The table below lists the mean nearest-neighbour distance and surface energy of 11 films that contain silicon. All values were calculated with PET-OMat-S in UPET.

| crystal | crystal structure | film | mean nearest-neighbour distance (Å) | surface energy (J/m²) |
|---|---|---|---|---|
| Ta2Si(101) | I4/mcm | 3.9 Å | 2.591 | 2.4 |
| WMoSi3Ge(010) | Amm2 | 4.6 Å | 2.531 | 1.9 |
| SmRuSi(100) | P4/nmm | 4.2 Å | 2.516 | 1.5 |
| TiNbSi4(010) | Amm2 | 5.3 Å | 2.494 | 1.9 |
| Hf2Ni3Si4(110) | Cmce | 7.2 Å | 2.375 | 1.8 |
| NiPtSiGe(010) | Pmc2_1 | 11.8 Å | 2.359 | 1.5 |
| CoSi(110) | CsCl type | 7.8 Å | 2.346 | 0.8 |
| CoSi2(110) | fluorite | 11.4 Å | 2.307 | 1.6 |
| NiSi(010) | Pnma | 8.4 Å | 2.263 | 1.7 |
| Si3C(11-20) | R3m | 8.2 Å | 1.998 | 0.9 |
| Si2CN4(100) | Aea2 | 11.1 Å | 1.488 | 1.2 |

In most cases, a higher surface energy goes together with a larger mean nearest-neighbour distance. NiSi(010) is an exception to this trend: its surface energy is higher than that of SmRuSi(100) (1.7 J/m² against 1.5 J/m²), yet its mean nearest-neighbour distance is smaller (2.263 Å against 2.516 Å). The largest mean nearest-neighbour distance in the table belongs to Ta2Si(101), with 2.591 Å, and the smallest mean nearest-neighbour distance to Si2CN4(100), with 1.488 Å.